### Calculated mean nearest-neighbour distance and shear modulus of crystals of space group Immm that contain oxygen

The table lists 10 crystals of space group Immm that contain oxygen. For each, it gives the mean nearest-neighbour distance and shear modulus. The values were calculated with PBEsol in Quantum ESPRESSO.

```json
[
  {"crystal": "Li2PdO2", "mean nearest-neighbour distance (Å)": 1.9490, "shear modulus (GPa)": 46.5},
  {"crystal": "Si3PbO8", "mean nearest-neighbour distance (Å)": 1.8136, "shear modulus (GPa)": 115.8},
  {"crystal": "RbO", "mean nearest-neighbour distance (Å)": 2.1399, "shear modulus (GPa)": 10.9},
  {"crystal": "HfSi2SnO8", "mean nearest-neighbour distance (Å)": 1.8424, "shear modulus (GPa)": 129.1},
  {"crystal": "SiSn3O8", "mean nearest-neighbour distance (Å)": 1.9040, "shear modulus (GPa)": 90.3},
  {"crystal": "Sc2TaNbO8", "mean nearest-neighbour distance (Å)": 1.9913, "shear modulus (GPa)": 95.0},
  {"crystal": "Si3SnO8", "mean nearest-neighbour distance (Å)": 1.8026, "shear modulus (GPa)": 148.7},
  {"crystal": "NaO", "mean nearest-neighbour distance (Å)": 1.9345, "shear modulus (GPa)": 25.2},
  {"crystal": "Ge3PbO8", "mean nearest-neighbour distance (Å)": 1.9159, "shear modulus (GPa)": 82.0},
  {"crystal": "Sn3PbO8", "mean nearest-neighbour distance (Å)": 2.0757, "shear modulus (GPa)": 73.9}
]
```

Of all the crystals, RbO reached the largest mean nearest-neighbour distance: 2.1399 Å. Si3SnO8 had the smallest mean nearest-neighbour distance: 1.8026 Å. A larger mean nearest-neighbour distance generally went with a lower shear modulus. This was a tendency, not a strict rule. Sc2TaNbO8 went against this. Its mean nearest-neighbour distance was larger than that of NaO (1.9913 Å against 1.9345 Å). Yet its shear modulus was higher: 95.0 GPa against 25.2 GPa. Down one group of the periodic table, the mean nearest-neighbour distance went up step by step: Si3PbO8 1.8136 Å, Ge3PbO8 1.9159 Å, Sn3PbO8 2.0757 Å.